This table collects calculated values of maximum gap near the Fermi level and maximum atomic spin moment for 11 point defects in crystals that contain niobium. The calculations used PBE as implemented in VASP.

| crystal | crystal structure | defect | max. gap near the Fermi level (eV) | max. spin moment of an atom (μB) |
|---|---|---|---|---|
| KNb2CuO6 | R32 | K vacancy, cell of 39 atoms | 1.0 | 0.25 |
| TaNbB2O8 | I-4m2 | Ta-on-B antisite (site 2 of 2), cell of 48 atoms | 2.8 | 0.53 |
| TaNb2BiO10 | Amm2 | Sn-doped, cell of 28 atoms | 1.2 | 0.15 |
| K2TaNbO6 | Fm-3m | O interstitial, cell of 31 atoms | 1.1 | 1.16 |
| Sc2TaNbO8 | P2 | Sc vacancy (site 2 of 2), cell of 23 atoms | 3.4 | 0.75 |
| NbTl3Se4 | I-43m | Mo-doped, cell of 32 atoms | 1.6 | 0.68 |
| Y2TaNbO8 | C2 | 6.25% N | 2.6 | 0.46 |
| Ta3NbN4O4 | Cm | 8.33% C | 1.3 | 0.25 |
| Li2NbMn3O8 | C2/m | Mg-doped, cell of 28 atoms | 0.9 | 3.46 |
| KNbO3 | R3m | Zr-doped, cell of 35 atoms | 2.3 | 0.07 |
| Lu2TaNbO8 | P2 | Ta-on-Lu antisite (site 1 of 2), cell of 24 atoms | 3.3 | 0.52 |

Of all crystals in the table, the Sc vacancy in Sc2TaNbO8 has the largest maximum gap near the Fermi level, at 3.4 eV. The smallest maximum gap near the Fermi level belongs to Mg-doped Li2NbMn3O8, at 0.9 eV. No clear trend links the maximum gap near the Fermi level to the maximum atomic spin moment here.